### Elastic constant C33, elastic constant C13 and minimum optical phonon frequency of crystals of space group P-4m2 that contain carbon

The calculations cover 12 crystals of space group P-4m2 that contain carbon. They were run with PET-OMat-S in UPET. The table collects the resulting elastic constant C33, elastic constant C13 and minimum optical phonon frequency.

```
crystal,C33 (GPa),C13 (GPa),min. optical phonon at Γ (cm⁻¹)
Pb3C,90.88,31.85,25
GeSnPbC,77.33,47.68,40
GePb2C,65.37,45.38,60
GeSn4C3,116.37,67.17,60
Sc2Pd3Ru3C2,298.22,130.12,64
Y3V3Tl2C2,178.95,42.07,64
V3C2F,306.91,86.24,108
Ge3C,139.02,67.17,111
HfTaC2,249.16,157.64,121
TiSi3C4,330.75,122.34,169
MoSiC2,358.11,174.85,213
Si3C,216.10,96.11,216
```

A higher minimum optical phonon frequency usually means a higher elastic constant C33 in this table. The link is a tendency, not an exact one. An exception appears with Si3C and V3C2F. Of the two, Si3C has the higher minimum optical phonon frequency: 216 cm⁻¹ versus 108 cm⁻¹. Its elastic constant C33, however, is lower: 216.10 GPa versus 306.91 GPa. Compare MoSiC2 with Si3C. The minimum optical phonon frequency is almost equal, 213 cm⁻¹ against 216 cm⁻¹. The elastic constant C33, however, is 358.11 GPa against 216.10 GPa. The minimum optical phonon frequency is highest for Si3C (216 cm⁻¹). It is lowest for Pb3C (25 cm⁻¹).